The following table collects the calculated elastic constant C33, bulk modulus and elastic constant C44 of 11 crystals that contain silicon. The calculations were carried out in the unnamed code at the LDA level.

| crystal | structure | C33 (GPa) | bulk modulus (GPa) | C44 (GPa) |
|---|---|---|---|---|
| TiSiC2 | P3m1 | 379.67 | 199.54 | 40.26 |
| Si3Sn | P-4m2 | 126.62 | 78.62 | 57.81 |
| MgSiN2 | R3m | 369.85 | 168.23 | 59.11 |
| SiO2 | P4_12_12 | 41.71 | 11.34 | 70.00 |
| Si3Ge | P-4m2 | 151.45 | 90.74 | 73.55 |
| MoSiC2 | P6_3mc | 472.24 | 232.23 | 77.96 |
| Si2Ge3C | I-4m2 | 180.49 | 103.42 | 81.19 |
| YNbSiGeO8 | I-4m2 | 450.49 | 217.90 | 89.63 |
| LuNbSiGeO8 | I-4m2 | 463.28 | 224.18 | 94.21 |
| Zr5Si2C3 | R-3m | 312.30 | 178.47 | 140.82 |
| WSi2 | I4/mmm | 576.26 | 239.22 | 215.39 |

The elastic constant C33 and the bulk modulus tend to rise together across the table. Of MgSiN2 and Zr5Si2C3, it is MgSiN2 that has the higher elastic constant C33 (369.85 GPa, against 312.30 GPa for Zr5Si2C3). Its bulk modulus, however, is lower: 168.23 GPa against 178.47 GPa. Of all crystals listed, WSi2 has the highest bulk modulus (239.22 GPa) and SiO2 the lowest (11.34 GPa).